Computed electron affinity, effective hole mass and band gap across sheets that contain selenium

This table covers 10 sheets that contain selenium. It shows electron affinity, effective hole mass and band gap. Each value is an r2SCAN+rVV10 result from VASP. Before these calculations, the crystal structures had been relaxed with another method, r2SCAN+D3(BJ).

| crystal | form | electron affinity (eV) | hole mass (mₑ) | band gap (eV) |
|---|---|---|---|---|
| In2TeSe | 2 layers | 4.24 | 2.3 | 1.3 |
| Mo2SeS3 | 2 layers | 4.07 | 1.0 | 1.2 |
| Hf2Se3S | single layer | 5.04 | 0.2 | 1.0 |
| WSeS | single layer | 3.77 | 0.4 | 1.8 |
| AgSbP2Se6 | single layer | 3.99 | 1.0 | 1.6 |
| ZrHfSe4 | single layer | 5.10 | 0.2 | 0.8 |
| Hf2Sn2Se5S3 | single layer | 5.15 | 0.3 | 1.2 |
| HfSeS | single layer | 5.11 | 0.2 | 1.0 |
| W2SeS3 | single layer | 3.85 | 0.4 | 1.9 |
| Ga2SeS | single layer | 3.54 | 3.1 | 2.7 |

At the top of the range is Hf2Sn2Se5S3, with the largest electron affinity: 5.15 eV. At the bottom is Ga2SeS, with 3.54 eV. Crystals with a larger band gap mostly have a smaller electron affinity. The trend is not strict. One exception is Hf2Sn2Se5S3 compared with Hf2Se3S. The band gap of Hf2Sn2Se5S3 is larger (1.2 eV against 1.0 eV). Its electron affinity, 5.15 eV, is still larger than the 5.04 eV of Hf2Se3S. Of the crystals listed, 4 contain hafnium. On average their electron affinity is 5.10 eV, against 3.91 eV for the rest.